Computed band gap and density of crystals that contain sulfur

We calculate the band gap and density of 7 crystals that contain sulfur with WC in SIESTA and collect the values in the table below. The formula alone fixes the mean atomic mass, so it is not a calculated result.

```
crystal,structure,band gap (eV),density (g/cm³),mean atomic mass (u)
NaNbS2,P6_3/mmc,0.597,4.216,45.0
MgS,NiAs type,3.325,2.615,28.2
Li3AlGa2S6,C2/m,1.346,3.218,31.6
MnCd4S5,R3m,0.368,4.543,66.5
MnCu2SnS4,I-42m,0.000,4.446,53.6
GeSn4Te3S2,I4mm,0.000,5.893,99.4
Cu2HgGeTe2S2,Fmm2,0.000,6.229,90.0
```

Crystals with a higher density mostly have a smaller band gap. MnCd4S5 and MnCu2SnS4 go against this tendency: MnCd4S5 has the higher density (4.543 g/cm³ against 4.446 g/cm³), yet its band gap is larger (0.368 eV against 0.000 eV).

Band gaps calculated with WC are usually smaller than measured ones.